The table below lists the formation energy and mean nearest-neighbour distance of 16 crystals of space group C2/m, as calculated with r2SCAN in VASP 6.6.1.

```
crystal,formation energy (eV/atom),mean nearest-neighbour distance (Å)
Y2AlCu3O6,-2.4657,1.91
GaInO3,-1.8872,1.97
NbMoO4,-2.3782,1.97
Hf3N4,-1.9876,2.14
La5YTa2O14,-3.6898,2.15
ZrHf3Ti2N6,-1.9647,2.18
TiTa3C2,-0.7377,2.18
Zr2NbWC4,-0.7231,2.24
Sb4PIO4,-0.8564,2.28
PdPt3Si8,-0.3582,2.39
LiAsSe2,-0.6323,2.48
Ta2Cl,-0.1169,2.62
Ta2Br,0.1115,2.68
CuAu2Sn3,-0.0965,2.70
Sc4Te3Se,-1.4237,2.83
Na6ZnSb2,-0.3478,3.02
```

The formation energy ranges from −3.6898 eV/atom for La5YTa2O14 to 0.1115 eV/atom for Ta2Br. A tendency can be seen in the table: a larger mean nearest-neighbour distance mostly comes with a higher formation energy. An exception is Sc4Te3Se. Its mean nearest-neighbour distance of 2.83 Å exceeds the 2.39 Å of PdPt3Si8, but its formation energy, −1.4237 eV/atom, is lower than that of PdPt3Si8, −0.3582 eV/atom. Of the crystals in the table, 5 contain oxygen. Their mean formation energy is −2.2555 eV/atom, and that of the others −0.7525 eV/atom. The mean nearest-neighbour distance of La5YTa2O14, 2.15 Å, lies close to that of ZrHf3Ti2N6, 2.18 Å. The formation energy, however, is −3.6898 eV/atom for La5YTa2O14 and −1.9647 eV/atom for ZrHf3Ti2N6.